# A table of computed maximum atomic spin moment and maximum gap near the Fermi level for point defects in crystals that contain silicon

We calculated the maximum atomic spin moment and maximum gap near the Fermi level of 7 point defects in crystals that contain silicon with LDA. The runs were done in Quantum ESPRESSO. The table below collects the results. We used structures relaxed previously with PBE.

<table>
<tr><th>crystal</th><th>crystal structure</th><th>defect</th><th>max. spin moment of an atom (μB)</th><th>max. gap near the Fermi level (eV)</th></tr>
<tr><td>SiO2</td><td>C2</td><td>Sb-doped, cell of 24 atoms</td><td>0.201</td><td>3.5</td></tr>
<tr><td>LiSi2N3</td><td>Cmc2_1</td><td>Sb-doped, cell of 36 atoms</td><td>0.231</td><td>1.9</td></tr>
<tr><td>Si3N4</td><td>I-43d</td><td>N vacancy, cell of 27 atoms</td><td>0.045</td><td>1.9</td></tr>
<tr><td>SiC</td><td>P6_3mc</td><td>Si vacancy (site 1 of 2), cell of 31 atoms</td><td>0.029</td><td>0.8</td></tr>
<tr><td>ZrSiC2</td><td>R3m</td><td>Si vacancy, cell of 27 atoms</td><td>0.002</td><td>0.8</td></tr>
<tr><td>SiGeN2O</td><td>Cm</td><td>Si vacancy, cell of 29 atoms</td><td>0.586</td><td>2.3</td></tr>
<tr><td>Si2GeN4</td><td>Pm</td><td>6.25% C</td><td>0.366</td><td>2.5</td></tr>
</table>

Crystals with a larger maximum gap near the Fermi level tend to have a larger maximum atomic spin moment. The trend is not strict. Sb-doped SiO2 and the Si vacancy in SiGeN2O run against this trend. Sb-doped SiO2 has the larger maximum gap near the Fermi level (3.5 eV against 2.3 eV). Yet its maximum atomic spin moment is smaller (0.201 μB against 0.586 μB).